## Survey of effective electron mass and band gap across crystals that contain oxygen

The table below gives the effective electron mass and band gap of 7 crystals that contain oxygen, calculated with RPBE in VASP. Prior to these calculations, all structures had been relaxed using PBEsol. The mean atomic mass listed here requires no calculation beyond averaging the atomic masses in the formula.

```
crystal     structure  electron mass (mₑ)  mean atomic mass (u)  band gap (eV)
SnSiO4          F-43m               0.479                 35.13          3.058
TaSbO5           I4mm               0.925                 54.67          1.919
Ba3HfTi2O9       P4mm               0.660                 55.35          1.827
Ba3ZrTi2O9       P4mm               0.673                 49.53          1.864
PtGeO3             Cc               0.746                 63.14          0.448
ScTaO4         I4_1md               0.940                 48.32          3.312
Si2Sb2O7        Fd-3m               0.392                 37.43          2.093
```

Crystals with a larger band gap tend, on the whole, to have a lower mean atomic mass. An exception is TaSbO5 compared with Ba3ZrTi2O9: although the band gap of TaSbO5 is larger (1.919 eV against 1.864 eV), its mean atomic mass is higher (54.67 u against 49.53 u). The largest band gap in the table belongs to ScTaO4 (3.312 eV). The smallest band gap belongs to PtGeO3 (0.448 eV).